VASP was used with r2SCAN (shifted to the HSE06 gap) to calculate the median optical transition energy, refractive index at 193 nm and refractive index at 589 nm of 7 crystals that contain oxygen. The table gives the results. Calculations of this kind do not show whether all these crystals can be made. Some exist only on paper.

```
crystal           structure  median optical transition energy (eV)  refractive index at 193 nm  refractive index at 589 nm
Ba2ZrTiO6            P4/mmm                                   9.21                        2.21                       2.219
Sc2TaNbO8                P2                                   9.25                        2.99                       2.159
BaSnO3     cubic perovskite                                  10.45                        2.30                       2.026
BaSrSb2O6                Cm                                   7.22                        2.06                       2.582
TaNbIn2O8                P2                                   9.25                        2.81                       2.115
SrCaZr2O6            P4/mmm                                   9.75                        2.77                       1.997
CaNbVO6                 P-1                                   8.17                        2.57                       2.172
```

The median optical transition energy tends to fall as the refractive index at 589 nm rises. It is mostly lower where the refractive index at 589 nm is higher. Ba2ZrTiO6 is an exception. Its refractive index at 589 nm is higher than that of CaNbVO6, 2.219 against 2.172. Yet its median optical transition energy is higher, 9.21 eV against 8.17 eV.